Computed work function, surface energy, density of states near the Fermi level and mean nearest-neighbour distance across films with (10-10) faces

The table below lists the work function, surface energy, density of states near the Fermi level and mean nearest-neighbour distance of 16 films with (10-10) faces. All values were calculated with PBE in VASP 6.6.1.

\begin{tabular}{lrrrrrr}
\hline
crystal & crystal structure & film & work function (eV) & surface energy (J/m²) & DOS within 0.2 eV of the Fermi level (states/eV per atom) & mean nearest-neighbour distance (Å) \\
\hline
YMgTl(10-10) & P-62m & 13.1 Å & 3.421 & 1.119 & 0.661 & 3.026 \\
Lu(10-10) & hcp & 12.2 Å & 3.465 & 1.065 & 1.669 & 3.351 \\
Hf2CrN3(10-10) & P-3m1 & 5.5 Å & 3.515 & 2.299 & 0.386 & 2.014 \\
ZrAlNi(10-10) & P-62m & 17.9 Å & 3.693 & 2.086 & 0.656 & 2.568 \\
HfTi2N3(10-10) & P-3m1 & 8.0 Å & 4.073 & 2.511 & 0.518 & 2.033 \\
TaNb3V2N6(10-10) & P-62m & 8.7 Å & 4.088 & 2.710 & 0.665 & 2.075 \\
ReMo(10-10) & R-3m & 4.0 Å & 4.248 & 2.851 & 1.290 & 2.551 \\
MnBi(10-10) & NiAs type & 14.9 Å & 4.285 & 0.644 & 0.471 & 2.831 \\
CrGeTe2(10-10) & P-3m1 & 14.4 Å & 4.310 & 0.230 & 0.328 & 2.830 \\
NiAuSn2(10-10) & P-3m1 & 10.8 Å & 4.315 & 0.761 & 0.609 & 2.632 \\
Co2Pd(10-10) & P6\_3/mmc & 7.2 Å & 4.435 & 1.847 & 1.424 & 2.415 \\
MnSb(10-10) & NiAs type & 3.5 Å & 4.479 & 0.723 & 0.462 & 2.685 \\
FePd(10-10) & R-3m & 3.9 Å & 4.544 & 1.599 & 0.893 & 2.495 \\
NiCuTe2(10-10) & P-3m1 & 7.2 Å & 4.694 & 0.371 & 0.912 & 2.589 \\
Re2C(10-10) & P6\_3/mmc & 5.0 Å & 4.737 & 3.040 & 0.674 & 2.051 \\
NiS(10-10) & NiAs type & 9.0 Å & 5.375 & 0.445 & 0.753 & 2.338 \\
\hline
\end{tabular}

If you sort the entries by density of states near the Fermi level, the surface energy does not follow any clear pattern. The density of states near the Fermi level barely separates YMgTl(10-10) from Re2C(10-10), 0.661 states/eV per atom against 0.674 states/eV per atom, while the surface energy does: 1.119 J/m² for YMgTl(10-10) and 3.040 J/m² for Re2C(10-10).